What follows is a table of 11 crystals that contain sulfur. The effective electron mass and band gap in it were calculated at the LDA level with GPAW 26.7.0. Before these calculations, the structures had been relaxed with a different method, rev-vdW-DF2.

```
crystal        structure  electron mass (mₑ)  band gap (eV)
BaPbC2S2N2Cl2         Pm               0.805           2.66
Ge3PbSe2S2          Imm2               0.631           0.31
SiPbS2F2          Pmn2_1               1.895           1.50
Sn8Te2Se3S3           Pm               0.191           0.34
Mo4Te7S               Cm               0.605           0.52
HfSn2SeS5           P3m1               0.464           0.51
Pb8Te2Se3S3           Pm               0.367           0.30
ZrHfSn2Se4S4        P3m1               0.502           0.41
WMo3S8             P-6m2               0.606           0.80
ZrS2           CdI2 type               0.561           0.60
WMoTe3S           Pmc2_1               0.561           0.60
```

In this set, BaPbC2S2N2Cl2 has the largest band gap, 2.66 eV, and Pb8Te2Se3S3 the smallest, 0.30 eV. Band gap and effective electron mass broadly move in the same direction in this set: a larger band gap tends to come with a larger effective electron mass. For ZrS2 and Ge3PbSe2S2, the band gap is 0.60 eV and 0.31 eV, and the effective electron mass is 0.561 mₑ and 0.631 mₑ. Here the crystal with the larger band gap has the smaller effective electron mass, against the tendency. Among the 5 crystals that contain selenium, the mean band gap is 0.37 eV. The remaining crystals give 1.11 eV.